### Numerical results for crystals of three elements: basal-plane Drude plasma energy, product of resistivity and mean free path, volume per atom and Young's modulus

Calculations with PBEsol in VASP gave the basal-plane Drude plasma energy, product of resistivity and mean free path, volume per atom and Young's modulus of 7 crystals of three elements, which the table reports.

```
crystal   structure  basal-plane Drude plasma energy (eV)  resistivity × mean free path (×10⁻¹⁶ Ω m²)  volume per atom (Å³)  Young's modulus (GPa)
Ga2InCu      P4/mmm                                  10.6                                         6.0                17.421                  10.40
ScAl3Ni2      P-3m1                                   4.8                                        11.0                14.262                 121.49
ZrCu2Si2     I4/mmm                                   3.2                                        25.3                14.070                 193.63
NbNi2Si2     I4/mmm                                   3.2                                        14.1                12.660                 228.91
ZrTaB2       P4/mmm                                   6.3                                         9.8                12.931                 328.72
WSiGe        P4/nmm                                   2.6                                        42.5                14.156                 400.75
TaMoN2        P-6m2                                   5.3                                         8.7                10.184                 505.45
```

The Young's modulus ranges from 10.40 GPa for Ga2InCu to 505.45 GPa for TaMoN2. Ordering the crystals by Young's modulus shows that the volume per atom is generally smaller where the Young's modulus is higher. The tendency does not hold for WSiGe compared with NbNi2Si2. Although the Young's modulus of WSiGe is higher, at 400.75 GPa against 228.91 GPa, its volume per atom of 14.156 Å³ is larger than the 12.660 Å³ of NbNi2Si2.